**Band gap, surface energy and maximum atomic spin moment computed for films that contain oxygen**

This section treats 6 films that contain oxygen. The table gives their band gap, surface energy and maximum atomic spin moment, each computed with r2SCAN in VASP.

\begin{tabular}{lrrrrr}
\hline
crystal & crystal structure & film & band gap (eV) & surface energy (J/m²) & max. spin moment of an atom (μB) \\
\hline
VO2(101) & P4\_2/mnm & 9.5 Å & 0.0 & 1.04 & 1.54 \\
CrAg2O2(10-10) & P-3m1 & 7.6 Å & 0.0 & 1.20 & 2.85 \\
CrO2(100) & P4\_2/mnm & 4.4 Å & 0.0 & 1.25 & 2.24 \\
NbNiO4(001) & P2/c & 5.0 Å & 0.5 & 1.12 & 0.85 \\
YCrO3(001) & Pnma & 5.2 Å & 1.4 & 1.74 & 2.81 \\
Zn2CuAs2O8(001) & P-1 & 12.6 Å & 1.6 & 0.38 & 0.67 \\
\hline
\end{tabular}

The table shows a general tendency for the maximum atomic spin moment to rise as the surface energy rises. Compare CrO2(100) with CrAg2O2(10-10). The surface energy of CrO2(100) is higher (1.25 J/m² against 1.20 J/m²), while its maximum atomic spin moment is smaller (2.24 μB against 2.85 μB).